Calculated with HSE06@PBE in GPAW: band gaps of 7 crystals that contain silicon. Before these calculations, all structures had been relaxed with PBE. Unlike the other columns, the mean atomic mass needs no calculation. The formula fixes it.

| crystal | structure | band gap (eV) | mean atomic mass (u) |
|---|---|---|---|
| SiGeSn2O8 | Immm | 2.903 | 39 |
| SiSb2O5 | Cmc2_1 | 3.700 | 44 |
| SiGe3O8 | P2 | 3.902 | 31 |
| Ge2SiN4 | P2_1/m | 4.136 | 33 |
| HfSi3O8 | C2/m | 5.427 | 33 |
| SiGeO4 | Fmmm | 5.779 | 27 |
| Y2Si2O7 | P2_1/c | 6.695 | 31 |

Y2Si2O7 has the largest band gap in the table, 6.695 eV. SiGeSn2O8 has the smallest, 2.903 eV. Mostly, the band gap is smaller in crystals whose mean atomic mass is higher. The tendency does not always hold. For HfSi3O8, the mean atomic mass is higher than for SiGe3O8 (33 u against 31 u), and still its band gap is larger (5.427 eV against 3.902 eV).